For 15 crystals of space group Fddd, we calculated effective electron mass, density and band gap with PBE as implemented in VASP 6.6.1, and the results are collected below.

```
crystal     electron mass (mₑ)  density (g/cm³)  band gap (eV)
Na2SO4                   0.527            2.562           4.95
Na2SeO4                  0.546            3.060           3.33
Na2TeO4                  0.519            3.474           2.28
K2AgSbS4                 0.402            2.985           1.51
K2Li2GeSe4               0.246            3.226           1.34
K2VAgS4                  3.732            2.774           1.31
K2Au2GeSe4               0.247            5.335           1.26
LiAuTe                   0.384            6.810           1.25
MgMn2O4                  1.056            4.206           1.06
Rb2Pd3Se4                0.818            5.186           0.91
Mn2CdO4                  0.927            5.499           0.90
LiAuO                    1.271            9.166           0.72
Cs2MnSnTe4               0.353            4.465           0.58
K2Pd3Te4                 0.457            5.347           0.35
Mn2HgO4                  0.452            7.034           0.32
```

Looking at the effective electron mass, K2VAgS4 sits at the top with 3.732 mₑ, while K2Li2GeSe4 is at the bottom with 0.246 mₑ. There is no obvious pattern linking the effective electron mass to the density in these results.

Keep in mind that PBE tends to give band gaps smaller than the measured values.